# Computed values for crystals of space group P2/c that contain oxygen: lattice parameter b and density

The table below lists the lattice parameter b and density of 8 crystals of space group P2/c that contain oxygen, all calculated with AM05 in SIESTA 5.4.2.

| crystal | b (Å) | density (g/cm³) |
|---|---|---|
| ZrTiO4 | 5.50 | 4.377 |
| YNbO4 | 5.41 | 5.612 |
| LaNbO4 | 5.68 | 5.999 |
| HfTiO4 | 5.47 | 6.357 |
| MgWO4 | 5.72 | 6.760 |
| YTaO4 | 5.44 | 7.604 |
| LuNbO4 | 5.33 | 7.840 |
| TaInO4 | 5.83 | 8.145 |

In this table, the lattice parameter b and the density show no clear relation to each other. In this set, TaInO4 stands at the top in density, with 8.145 g/cm³, and ZrTiO4 at the bottom, with 4.377 g/cm³.